Below you will find formation energy, density, maximum zone-centre phonon frequency without LO shift and mean nearest-neighbour distance of 12 crystals of space group P3m1. The numbers come from SevenNet-l3i5 calculations run in SevenNet.

```
crystal,formation energy (eV/atom),density (g/cm³),"max. phonon at Γ, no LO shift (cm⁻¹)",mean nearest-neighbour distance (Å)
SiSn3O8,-1.559,2.7,1043,1.7949
CaZn3O4,-1.728,4.6,577,2.0351
YGaN2,-0.826,5.1,596,2.0404
ZrTaC,-0.608,10.1,575,2.2268
LiGaS2,-0.725,2.6,453,2.2980
TaMoAsC,-0.181,11.0,610,2.3061
Al6As5P,-0.527,3.4,414,2.4510
AlAuSe2,-0.377,6.1,341,2.4860
Si3Sn5,0.171,4.8,378,2.6509
SrZnAlSi2,-0.235,3.4,299,2.6532
InCoAu2Sn,0.142,11.0,141,2.7460
Mn2Zn2Te3Se,-0.185,6.3,154,2.7943
```

The formation energy is highest for Si3Sn5, at 0.171 eV/atom, and lowest for CaZn3O4, at -1.728 eV/atom. In most cases a higher formation energy goes along with a larger mean nearest-neighbour distance. Si3Sn5 and Mn2Zn2Te3Se are a case where it does not hold. Si3Sn5 has 0.171 eV/atom for formation energy and Mn2Zn2Te3Se has -0.185 eV/atom, yet the mean nearest-neighbour distance of Si3Sn5 is smaller, at 2.6509 Å against 2.7943 Å. TaMoAsC and AlAuSe2 do not follow the trend either. The formation energy of TaMoAsC is higher (-0.181 eV/atom versus -0.377 eV/atom), while its mean nearest-neighbour distance is smaller (2.3061 Å versus 2.4860 Å for AlAuSe2).